The table lists the formation energy and density of 6 crystals that contain tantalum, calculated with r2SCAN+D3(BJ)+SOC in the unnamed code. The mean atomic mass follows directly from the formula of each crystal and is not a calculated result.

```
crystal    structure  formation energy (eV/atom)  density (g/cm³)  mean atomic mass (u)
TaNb7N8        P-6m2                     -1.3695             9.30                 58.96
HfTi2TaN4       Pmm2                     -1.7418            10.41                 63.90
Ta3NbC4        Pm-3m                     -0.7297            12.87                 85.47
Ta5NbC3         P31m                     -0.7265            13.93                114.85
Ta3WC4         Pm-3m                     -0.4955            14.89                 96.84
Ta3B2         P4/mbm                     -0.7640            15.11                112.89
```

The mean atomic mass and the formation energy tend to rise together, with a higher mean atomic mass usually accompanied by a higher formation energy. One departure from this is found for HfTi2TaN4 compared with TaNb7N8. The mean atomic mass is higher for HfTi2TaN4 (63.90 u against 58.96 u), but the formation energy is lower (-1.7418 eV/atom against -1.3695 eV/atom).